### Minimum direct gaps of crystals of space group R3m

For 16 crystals of space group R3m we have calculated the minimum direct gaps with PBE0@PBE, and the runs were done in GPAW. The results are tabulated below. The crystal structures had been relaxed beforehand with PBE+D3(BJ). The mean atomic mass is not a calculated result. It follows directly from the formula.

| crystal | minimum direct gap (eV) | mean atomic mass (u) |
|---|---|---|
| NaLuH2F2 | 6.40 | 39.7 |
| RbNaI2O8 | 5.21 | 40.9 |
| NaHS | 5.17 | 18.7 |
| LiAsNF | 4.24 | 28.7 |
| LiPNF | 4.17 | 17.7 |
| LiSbNF | 3.94 | 40.4 |
| LiAsO3 | 3.53 | 26.0 |
| CaMgPCl | 3.35 | 32.7 |
| LiBiNF | 3.15 | 62.2 |
| MoSe2 | 2.68 | 84.6 |
| In2PBr | 2.40 | 85.1 |
| BiSbS3 | 1.32 | 85.4 |
| Ga2TeSe | 1.31 | 86.5 |
| InTe | 1.17 | 121.2 |
| Sb2Te2S | 1.09 | 106.2 |
| Bi2TeSeS | 0.77 | 131.3 |

There is a general tendency in the table for a higher mean atomic mass to go with a smaller minimum direct gap, although it does not hold for every pair. RbNaI2O8 goes against this: its mean atomic mass is higher than that of LiAsO3 (40.9 u against 26.0 u), yet its minimum direct gap is larger (5.21 eV against 3.53 eV).